### Calculated density, maximum zone-centre phonon frequency without LO shift and mean nearest-neighbour distance of crystals that contain selenium

UPET calculations with PET-OMat-S gave the density, maximum zone-centre phonon frequency without LO shift and mean nearest-neighbour distance of the 10 crystals that contain selenium in the table.

```json
[
  {"crystal": "NaBiP2Se6 (P2_1)", "density (g/cm³)": 4.736, "max. phonon at Γ, no LO shift (cm⁻¹)": 478.1, "mean nearest-neighbour distance (Å)": 2.3574},
  {"crystal": "BeCdSeS (Cm)", "density (g/cm³)": 4.527, "max. phonon at Γ, no LO shift (cm⁻¹)": 582.8, "mean nearest-neighbour distance (Å)": 2.2656},
  {"crystal": "MnCuAgSnSe4 (I-4)", "density (g/cm³)": 5.321, "max. phonon at Γ, no LO shift (cm⁻¹)": 210.8, "mean nearest-neighbour distance (Å)": 2.4954},
  {"crystal": "Ca3SiSe (P3m1)", "density (g/cm³)": 2.599, "max. phonon at Γ, no LO shift (cm⁻¹)": 325.1, "mean nearest-neighbour distance (Å)": 2.9684},
  {"crystal": "Zn2Hg4Te3Se3 (Pm)", "density (g/cm³)": 6.879, "max. phonon at Γ, no LO shift (cm⁻¹)": 185.7, "mean nearest-neighbour distance (Å)": 2.6563},
  {"crystal": "GaIn3Te2Se2 (F222)", "density (g/cm³)": 5.636, "max. phonon at Γ, no LO shift (cm⁻¹)": 204.6, "mean nearest-neighbour distance (Å)": 2.9109},
  {"crystal": "NdSe (rock salt)", "density (g/cm³)": 6.930, "max. phonon at Γ, no LO shift (cm⁻¹)": 176.9, "mean nearest-neighbour distance (Å)": 2.9904},
  {"crystal": "Hg2SeS (Cm)", "density (g/cm³)": 7.357, "max. phonon at Γ, no LO shift (cm⁻¹)": 236.9, "mean nearest-neighbour distance (Å)": 2.6326},
  {"crystal": "AlCu2Se2 (I4/mmm)", "density (g/cm³)": 5.764, "max. phonon at Γ, no LO shift (cm⁻¹)": 186.0, "mean nearest-neighbour distance (Å)": 2.6274},
  {"crystal": "Be4CdSe3S2 (I-4m2)", "density (g/cm³)": 4.106, "max. phonon at Γ, no LO shift (cm⁻¹)": 599.5, "mean nearest-neighbour distance (Å)": 2.2344}
]
```

Crystals with a higher maximum zone-centre phonon frequency without LO shift tend to have a lower density. The tendency fails for Hg2SeS compared with AlCu2Se2. Its maximum zone-centre phonon frequency without LO shift is higher (236.9 cm⁻¹ against 186.0 cm⁻¹), but its density is higher (7.357 g/cm³ against 5.764 g/cm³). BeCdSeS is another exception: its maximum zone-centre phonon frequency without LO shift is higher than that of Ca3SiSe (582.8 cm⁻¹ against 325.1 cm⁻¹), yet its density, 4.527 g/cm³, is higher than the 2.599 g/cm³ of Ca3SiSe.